For 12 crystals that contain oxygen we have calculated the elastic constant C13, elastic constant C44, minimum optical phonon frequency and Young's modulus with MACE-MPA-0, using MACE 0.3.16, and the results are collected in the following table.

```
crystal     structure  C13 (GPa)  C44 (GPa)  min. optical phonon at Γ (cm⁻¹)  Young's modulus (GPa)
TiSiO4          P-3m1       86.2      18.06                           -189.1                     75
Ba2MoGeO6      P4/mmm       94.6      82.46                           -179.8                    187
KLuSn2O6       P4/mmm       86.0      69.85                           -143.1                    210
Th2ZrO6         P-3m1      165.6     120.63                            -72.8                    231
Zn2CdCuO4        P3m1       88.0      17.25                             37.5                     67
CaGdCuO4         I4mm      130.9      72.15                             49.8                    170
Ba3HfSnO7        I4mm       72.6      53.16                             63.1                    162
Ca4SbPO          I4mm       20.3      32.47                             78.4                     83
Ba3Ru2SnO9      P-3m1       88.5      59.02                             91.3                    167
La2CdSiO6         R-3       87.6      29.99                             93.4                    107
Ni2TeO6      P4_2/mnm       95.3      64.26                            106.5                    167
IrO2           rutile      192.9      99.92                            132.3                    221
```

In this table, the minimum optical phonon frequency and the elastic constant C13 show no clear relation to each other. The minimum optical phonon frequency is highest for IrO2, where it reaches 132.3 cm⁻¹, and lowest for TiSiO4, where it comes to -189.1 cm⁻¹. When we look at the phonon frequencies listed in the table, any negative value stands for an imaginary frequency, which means the crystal is not stable in the structure given here.